## Maximum gap near the Fermi level, distance to the site's neighbours and change in volume per atom in point defects in crystals that contain sulfur

Below you find the maximum gap near the Fermi level, distance to the site's neighbours and change in volume per atom of 6 point defects in crystals that contain sulfur. None of these values were measured. They were calculated with rSCAN in VASP.

| crystal | crystal structure | defect | max. gap near the Fermi level (eV) | mean distance to neighbours (Å) | change in volume (%) |
|---|---|---|---|---|---|
| K2SnAs2S6 | P-3 | 16.7% Cl | 1.00 | 2.892 | 7.36 |
| ZnS | zinc blende | 12.5% Br | 2.06 | 2.797 | 4.53 |
| Mg2ZnCdS4 | R-3m | 6.25% Cl | 1.83 | 2.779 | 1.09 |
| Li2S | antifluorite | Cd-doped, cell of 48 atoms | 3.07 | 2.716 | 2.95 |
| Li4SeS | R-3m | 25% As | 2.10 | 2.595 | 2.78 |
| CdS | R3m | 14.3% N | 0.21 | 2.355 | -5.08 |

The distance to the site's neighbours is largest for K2SnAs2S6 with 16.7% Cl. Its value is 2.892 Å. The distance to the site's neighbours is smallest for CdS with 14.3% N. Its value is 2.355 Å. Now compare the distance to the site's neighbours with the change in volume per atom. Crystals with a larger distance to the site's neighbours mostly have a larger change in volume per atom as well. This is a tendency, not a strict rule. Take Mg2ZnCdS4 with 6.25% Cl and Cd-doped Li2S as a counterexample. Their distance to the site's neighbours values are 2.779 Å and 2.716 Å. Their change in volume per atom values are 1.09 % and 2.95 %. So Mg2ZnCdS4 with 6.25% Cl has the larger distance to the site's neighbours, but its change in volume per atom is smaller.